## Densities of states near the Fermi level for a set of crystals that contain bromine

We report the densities of states near the Fermi level of 7 crystals that contain bromine, calculated at the PBE+rVV10L level with VASP 6.6.1. Prior to these calculations, the geometries were relaxed using PBE+D3(BJ). Mean atomic mass is derived from composition, not from the calculations.

```json
[
  {"crystal": "Ru2I3Br3", "structure": "Amm2", "mean atomic mass (u)": 102.8, "DOS within 0.2 eV of the Fermi level (states/eV per atom)": 0.76},
  {"crystal": "Pt2PBr", "structure": "R3m", "mean atomic mass (u)": 125.3, "DOS within 0.2 eV of the Fermi level (states/eV per atom)": 0.23},
  {"crystal": "MoPBr", "structure": "P-6m2", "mean atomic mass (u)": 68.9, "DOS within 0.2 eV of the Fermi level (states/eV per atom)": 0.89},
  {"crystal": "Fe2PBr", "structure": "P4mm", "mean atomic mass (u)": 55.6, "DOS within 0.2 eV of the Fermi level (states/eV per atom)": 0.63},
  {"crystal": "TaAsBr", "structure": "R3m", "mean atomic mass (u)": 111.9, "DOS within 0.2 eV of the Fermi level (states/eV per atom)": 0.96},
  {"crystal": "PTeBr", "structure": "P-6m2", "mean atomic mass (u)": 79.5, "DOS within 0.2 eV of the Fermi level (states/eV per atom)": 0.60},
  {"crystal": "WPBr", "structure": "P-6m2", "mean atomic mass (u)": 98.2, "DOS within 0.2 eV of the Fermi level (states/eV per atom)": 0.82}
]
```

Densities of states near the Fermi level range from 0.23 states/eV per atom for Pt2PBr to 0.96 states/eV per atom for TaAsBr. Within this table, density of states near the Fermi level gives little indication of mean atomic mass.